Using LAMMPS with EAM, we computed the longitudinal speed of sound, elastic constant C44 and volume per atom of 14 crystals of space group I4/mmm. The table gives the values.

```
crystal    longitudinal speed of sound (km/s)  C44 (GPa)  volume per atom (Å³)
AlAg8                                    3.80      44.54                  17.0
Cu2AgPt                                  3.91      78.07                  13.5
Cu3Au5                                   4.03      68.13                  14.6
Fe12PdPt3                                4.19      83.84                  12.1
CoAg2                                    4.39      67.50                  15.2
Ni2PdPt                                  4.48      89.58                  12.8
Co2NiPt                                  4.56      91.95                  11.7
Co2NiAg                                  4.70      65.13                  12.9
TiW2                                     5.15     133.58                  16.4
TaNi3                                    5.17     108.94                  11.9
Ni3Cu4                                   5.18      94.66                  11.5
Ni8W                                     5.22     139.69                  11.2
TaMo2                                    5.42     103.50                  16.3
WMo8                                     6.30     117.57                  15.7
```

On the whole, the longitudinal speed of sound tended to be higher where the elastic constant C44 was higher. Fe12PdPt3 and Co2NiAg went against the tendency. The elastic constant C44 was higher for Fe12PdPt3 (83.84 GPa) than for Co2NiAg (65.13 GPa), while the longitudinal speed of sound of Fe12PdPt3 (4.19 km/s) was lower than that of Co2NiAg (4.70 km/s). Taking only the 3 crystals that contain tungsten gave a mean longitudinal speed of sound of 5.56 km/s. The other crystals averaged 4.53 km/s.